Calculated maximum shift of a host atom and defect formation energy of point defects in crystals that contain tantalum

Each of the 12 point defects in crystals that contain tantalum in the table was calculated with SevenNet-0 in SevenNet 0.13.0, and the columns give the resulting maximum shift of a host atom and defect formation energy.

| crystal | crystal structure | defect | max. shift of a host atom (Å) | defect formation energy (eV) |
|---|---|---|---|---|
| TaNbO5 | Pmm2 | F interstitial, cell of 29 atoms | 0.960 | -1.39 |
| TiTaSi2C4 | P3m1 | O interstitial, cell of 33 atoms | 0.074 | -1.11 |
| TaMnAl10 | P312 | Al vacancy (site 4 of 5), cell of 35 atoms | 0.146 | 0.79 |
| Ta4Co3 | P6/mmm | Ta vacancy (15-fold site), cell of 27 atoms | 0.085 | 3.19 |
| Ba3Ti2TaO9 | P4/mmm | Ba vacancy (site 1 of 2), cell of 29 atoms | 0.201 | 3.46 |
| HfTaSi | Pnma | Si vacancy, cell of 23 atoms | 0.237 | 3.54 |
| TaC | rock salt | C interstitial, cell of 33 atoms | 0.300 | 3.94 |
| ScTaN2 | P6_3/mmc | Sc vacancy, cell of 31 atoms | 0.072 | 4.26 |
| Lu2TaNbSi4O16 | P-4m2 | O vacancy (site 1 of 4), cell of 23 atoms | 0.215 | 5.21 |
| ZrTaC2 | R-3m | Ta vacancy, cell of 27 atoms | 0.123 | 5.33 |
| MgHfTa2O8 | C2 | O vacancy (site 2 of 4), cell of 23 atoms | 0.261 | 6.16 |
| Y2TaNbO8 | C2 | Y vacancy (site 2 of 2), cell of 23 atoms | 0.388 | 14.19 |

Of all entries, the Y vacancy in Y2TaNbO8 has the highest defect formation energy, 14.19 eV, and the F interstitial in TaNbO5 the lowest, -1.39 eV. The data give no sign of a clear connection between defect formation energy and maximum shift of a host atom. Defect energies are for neutral defects, with atoms exchanged with the pure elements.